## Calculated band gap and surface energy relative to the bulk and H2 of films with (001) faces

The band gap and surface energy relative to the bulk and H2 in this table belong to 8 films with (001) faces and result from calculations with PBE in Quantum ESPRESSO.

| crystal | crystal structure | film | band gap (eV) | surface energy against bulk and H2 (J/m²) |
|---|---|---|---|---|
| Si3Ge(001) | Cmcm | 3.9 Å, H-capped | 2.15 | 0.130 |
| Si4Ge(001) | C2/m | 8.3 Å, H-capped | 1.51 | 0.385 |
| Si2Ge(001) | C2/m | 11.5 Å, H-capped | 0.95 | 0.160 |
| Si(001) | C2/m | 17.4 Å, H-capped | 0.81 | −0.053 |
| SiGeSn2(001) | C2/m | 7.5 Å, H-capped | 0.75 | 0.667 |
| Sn(001) | diamond | 10.0 Å, H-capped | 0.37 | 0.649 |
| Ge(001) | diamond | 17.3 Å, H-capped | 0.35 | 0.588 |
| SiSn(001) | Pmma | 12.2 Å, H-capped | 0.00 | 0.837 |

Of all entries, SiSn(001) shows the highest surface energy relative to the bulk and H2 (0.837 J/m²) and Si(001) the lowest (−0.053 J/m²). The surface energy relative to the bulk and H2 and the band gap mostly move in opposite directions: where the surface energy relative to the bulk and H2 is higher, the band gap is usually smaller. Si4Ge(001) does not fit this tendency: its surface energy relative to the bulk and H2 is higher than that of Si(001) (0.385 J/m² against −0.053 J/m²), yet its band gap is larger, 1.51 eV against 0.81 eV. If you average the surface energy relative to the bulk and H2 over the 3 crystals that contain tin, you get 0.718 J/m². For the remaining crystals you get 0.242 J/m².